Calculated distance to the site's neighbours and change in volume per atom of chlorine-doped crystals

The following values of the distance to the site's neighbours and change in volume per atom refer to 14 chlorine-doped crystals and were obtained from SevenNet-0 calculations performed with SevenNet 0.13.0.

| crystal | crystal structure | defect | mean distance to neighbours (Å) | change in volume (%) |
|---|---|---|---|---|
| MnHO2 | P2_1/c | Cl-doped, cell of 32 atoms | 1.867 | 7.14 |
| Ni2SiO4 | spinel | Cl-doped, cell of 28 atoms | 2.115 | 4.93 |
| CaCu2O3 | Pmmn | Cl-doped, cell of 48 atoms | 2.128 | 2.02 |
| Si2N2O | Cmc2_1 | Cl-doped, cell of 30 atoms | 2.195 | 2.75 |
| TiO2 | Pbcn | Cl-doped, cell of 24 atoms | 2.361 | 6.31 |
| Mg2VO4 | spinel | Cl-doped, cell of 28 atoms | 2.395 | 4.09 |
| ZnO | wurtzite | Cl-doped, cell of 36 atoms | 2.405 | 3.36 |
| Al2CS | R3m | Cl-doped, cell of 28 atoms | 2.514 | 0.30 |
| Zr3CN2 | P-6m2 | Cl-doped, cell of 36 atoms | 2.517 | 1.83 |
| Zn3SeS2 | P3m1 | Cl-doped, cell of 24 atoms | 2.585 | 1.56 |
| Zn2Cd2TeS3 | P3m1 | Cl-doped, cell of 32 atoms | 2.776 | -1.03 |
| CdS | wurtzite | Cl-doped, cell of 36 atoms | 2.809 | 0.95 |
| MgCdTe2 | P3m1 | Cl-doped, cell of 36 atoms | 2.906 | -0.49 |
| NaBiS2 | R-3m | Cl-doped, cell of 28 atoms | 3.027 | 1.22 |

Taken as a whole, the data suggest that a larger change in volume per atom is usually accompanied by a smaller distance to the site's neighbours. One departure from this pattern concerns Cl-doped Mg2VO4 and Cl-doped CaCu2O3. The change in volume per atom of Cl-doped Mg2VO4 is larger (4.09 % against 2.02 %), while its distance to the site's neighbours is larger (2.395 Å against 2.128 Å). The same departure is seen for Cl-doped NaBiS2 relative to Cl-doped Zn2Cd2TeS3: with 1.22 % against -1.03 %, Cl-doped NaBiS2 has the larger change in volume per atom, and yet its distance to the site's neighbours (3.027 Å) is larger than that of Cl-doped Zn2Cd2TeS3 (2.776 Å). With 7.14 %, Cl-doped MnHO2 shows the largest change in volume per atom of the set, while Cl-doped Zn2Cd2TeS3, with -1.03 %, shows the smallest. A mean change in volume per atom of 4.37 % is found for the 7 entries that contain oxygen, compared with 0.62 % for the rest of the table.